# Calculated lattice parameter c, minimum optical phonon frequency and lattice parameter b of crystals of space group C222_1 that contain oxygen

Using MACE-MPA-0 in MACE, we obtained the lattice parameter c, minimum optical phonon frequency and lattice parameter b of 8 crystals of space group C222_1 that contain oxygen. The table shows them. The mean atomic mass follows directly from the composition. It is not computed.

<table>
<tr><th>crystal</th><th>c (Å)</th><th>min. optical phonon at Γ (cm⁻¹)</th><th>mean atomic mass (u)</th><th>b (Å)</th></tr>
<tr><td>SiCO4</td><td>6.328</td><td>84</td><td>17.35</td><td>6.3984</td></tr>
<tr><td>NaLiAl2O4</td><td>6.747</td><td>87</td><td>18.49</td><td>7.7611</td></tr>
<tr><td>Na2MgSiO4</td><td>7.048</td><td>57</td><td>20.30</td><td>7.8447</td></tr>
<tr><td>Na2CdSiO4</td><td>7.102</td><td>46</td><td>31.31</td><td>8.3209</td></tr>
<tr><td>TaAl3O7</td><td>6.407</td><td>-252</td><td>33.99</td><td>9.6212</td></tr>
<tr><td>SnSiO4</td><td>7.606</td><td>53</td><td>35.13</td><td>7.5471</td></tr>
<tr><td>Sc3TaO7</td><td>7.123</td><td>-87</td><td>38.89</td><td>10.0889</td></tr>
<tr><td>Na2HgSiO4</td><td>7.031</td><td>34</td><td>42.33</td><td>8.4983</td></tr>
</table>

For minimum optical phonon frequency, NaLiAl2O4 stands at the top with 87 cm⁻¹. TaAl3O7 stands at the bottom with -252 cm⁻¹. Crystals with a larger lattice parameter b tend to have a lower minimum optical phonon frequency. An exception is NaLiAl2O4. Its lattice parameter b of 7.7611 Å is larger than the 6.3984 Å of SiCO4. Its minimum optical phonon frequency of 87 cm⁻¹ is higher than the 84 cm⁻¹ of SiCO4. The 5 crystals that contain silicon have a mean minimum optical phonon frequency of 55 cm⁻¹. The others have a mean of -84 cm⁻¹.

Imaginary phonon frequencies appear in the table as negative numbers. Their presence means that this form of the structure is not stable.